## Transverse speed of sound, density and Poisson's ratio of crystals of four elements from calculation

The table below lists 6 crystals of four elements together with their transverse speed of sound, density and Poisson's ratio, all of which were calculated with SevenNet-0 in SevenNet.

```
crystal,structure,transverse speed of sound (km/s),density (g/cm³),Poisson's ratio
LaLu5Al2O12,Cm,2.7,8.099,0.31
Al4NiAgRu2,R-3m,2.3,7.164,0.39
Zr2TaRuO8,Imm2,3.1,6.584,0.35
La2YAlO6,C2/m,2.8,6.063,0.36
ScZnGaO4,Imma,3.5,5.008,0.32
CaMg2Sn2S5,I4/mmm,2.2,3.604,0.36
```

Comparing the Poisson's ratio with the density across the table, we find no consistent pattern connecting them. The density ranges from 3.604 g/cm³ for CaMg2Sn2S5 up to 8.099 g/cm³ for LaLu5Al2O12, so these two crystals mark the lowest and the highest density in the table.